This table brings together 17 crystals that contain gold and reports their formation energy and mean nearest-neighbour distance, which we compute with HSE06 in the unnamed plane-wave code. Unlike the other columns, the mean atomic mass needs no calculation, since the formula fixes it.

```json
[
  {"crystal": "AuBi", "structure": "NiAs type", "formation energy (eV/atom)": -0.0231, "mean atomic mass (u)": 203.0, "mean nearest-neighbour distance (Å)": 2.898},
  {"crystal": "HfAu7Pt", "structure": "Imm2", "formation energy (eV/atom)": -0.2135, "mean atomic mass (u)": 194.7, "mean nearest-neighbour distance (Å)": 2.781},
  {"crystal": "ZrAu7Pt", "structure": "Imm2", "formation energy (eV/atom)": -0.2142, "mean atomic mass (u)": 185.0, "mean nearest-neighbour distance (Å)": 2.772},
  {"crystal": "TiAu8", "structure": "I4/mmm", "formation energy (eV/atom)": -0.0757, "mean atomic mass (u)": 180.4, "mean nearest-neighbour distance (Å)": 2.842},
  {"crystal": "TiAu7Pt", "structure": "Imm2", "formation energy (eV/atom)": -0.1262, "mean atomic mass (u)": 180.2, "mean nearest-neighbour distance (Å)": 2.742},
  {"crystal": "Ag2Au6Sn", "structure": "Imm2", "formation energy (eV/atom)": -0.0425, "mean atomic mass (u)": 168.5, "mean nearest-neighbour distance (Å)": 2.916},
  {"crystal": "LaZnAuBi2", "structure": "P3m1", "formation energy (eV/atom)": -0.5518, "mean atomic mass (u)": 163.8, "mean nearest-neighbour distance (Å)": 2.852},
  {"crystal": "AgAu", "structure": "Pmmn", "formation energy (eV/atom)": -0.0478, "mean atomic mass (u)": 152.4, "mean nearest-neighbour distance (Å)": 2.898},
  {"crystal": "CaAu2Sn2", "structure": "C2/m", "formation energy (eV/atom)": -0.4831, "mean atomic mass (u)": 134.3, "mean nearest-neighbour distance (Å)": 2.839},
  {"crystal": "In4AuPd", "structure": "P4/mmm", "formation energy (eV/atom)": -0.4112, "mean atomic mass (u)": 127.1, "mean nearest-neighbour distance (Å)": 2.789},
  {"crystal": "CoAuSn4", "structure": "P4/mmm", "formation energy (eV/atom)": 0.0596, "mean atomic mass (u)": 121.8, "mean nearest-neighbour distance (Å)": 2.724},
  {"crystal": "CuAuPdSn2", "structure": "P3m1", "formation energy (eV/atom)": -0.2613, "mean atomic mass (u)": 120.9, "mean nearest-neighbour distance (Å)": 2.690},
  {"crystal": "LaZnAuAs2", "structure": "P3m1", "formation energy (eV/atom)": -0.8344, "mean atomic mass (u)": 110.2, "mean nearest-neighbour distance (Å)": 2.677},
  {"crystal": "CaCuAuSn2", "structure": "P2/m", "formation energy (eV/atom)": -0.4160, "mean atomic mass (u)": 107.6, "mean nearest-neighbour distance (Å)": 2.761},
  {"crystal": "GaAuS2", "structure": "I-42d", "formation energy (eV/atom)": -0.4546, "mean atomic mass (u)": 82.7, "mean nearest-neighbour distance (Å)": 2.352},
  {"crystal": "Cu7Au", "structure": "Fm-3m", "formation energy (eV/atom)": -0.0200, "mean atomic mass (u)": 80.2, "mean nearest-neighbour distance (Å)": 2.625},
  {"crystal": "AuSi4", "structure": "Ccce", "formation energy (eV/atom)": 0.3623, "mean atomic mass (u)": 61.9, "mean nearest-neighbour distance (Å)": 2.454}
]
```

Across the table, the mean atomic mass and the formation energy appear unrelated. The formation energy shows no steady trend as one element descends its group: TiAu7Pt -0.1262 eV/atom, ZrAu7Pt -0.2142 eV/atom, HfAu7Pt -0.2135 eV/atom. LaZnAuAs2 has the lowest formation energy of the set and AuSi4 the highest, with -0.8344 eV/atom and 0.3623 eV/atom.